Calculated formation energies of crystals that contain titanium

SIESTA 5.4.2 calculations at the PBE level were carried out for 12 crystals that contain titanium, and the resulting formation energies are tabulated below. Mean atomic masses are obtained from the formulas alone and were not calculated.

| crystal | structure | formation energy (eV/atom) | mean atomic mass (u) |
|---|---|---|---|
| LiTi4CuAg2 | P4mm | -0.04 | 59.7 |
| Ti2Al3 | R-3m | -0.11 | 35.3 |
| TiTaGe2 | P4/mmm | -0.13 | 93.5 |
| TiAl2CoCu2 | Amm2 | -0.28 | 48.0 |
| TiMnCo2 | Heusler | -0.30 | 55.2 |
| HfTi2Ta2Si5 | R3m | -0.32 | 77.7 |
| TiAl8CuRh2 | Cmmm | -0.35 | 44.4 |
| Ti3Sb | Pm-3n | -0.37 | 66.3 |
| ZrTi3Si4 | Pmm2 | -0.52 | 43.4 |
| ZrTiC2 | P4/mmm | -0.86 | 40.8 |
| ZrTiSe4 | P-4m2 | -0.98 | 75.8 |
| Hf2TiSiO8 | Cmm2 | -3.10 | 46.7 |

No systematic connection is found between the formation energy and the mean atomic mass of the crystals listed. The highest formation energy in the table is found for LiTi4CuAg2 (-0.04 eV/atom), the lowest for Hf2TiSiO8 (-3.10 eV/atom).